Films that contain arsenic, calculated ionisation energy and band gap

Listed: 7 films that contain arsenic, with their ionisation energy and band gap from HISS calculations in the unnamed plane-wave code. Before these calculations, the structures had been relaxed with HSE06.

```
crystal          crystal structure    film  ionisation energy (eV)  band gap (eV)
CoAs2O6(11-20)               P-31m   9.6 Å                    9.35            4.7
Ag3AsS4(100)                Pmn2_1   3.9 Å                    6.47            3.2
ZnInAsSe(11-20)                R3m   4.2 Å                    6.17            2.9
In4AsP3(11-20)                P3m1   6.3 Å                    6.04            2.0
SrMg2As2(10-11)              P-3m1   6.8 Å                    4.42            2.5
Ba2ZnAsN(010)               P2_1/m   6.2 Å                    3.35            0.9
Sr2ZnAsP(110)               Cmc2_1  16.3 Å                    3.10            1.5
```

CoAs2O6(11-20) has the largest band gap in the table, 4.7 eV, and Ba2ZnAsN(010) the smallest, 0.9 eV. Ionisation energy and band gap mostly rise together: a higher ionisation energy usually means a larger band gap.

In4AsP3(11-20) and SrMg2As2(10-11) go against this. In4AsP3(11-20) has the higher ionisation energy (6.04 eV against 4.42 eV), yet its band gap is smaller: 2.0 eV against 2.5 eV. Average band gap of the 3 crystals that contain zinc: 1.8 eV. Of the others: 3.1 eV.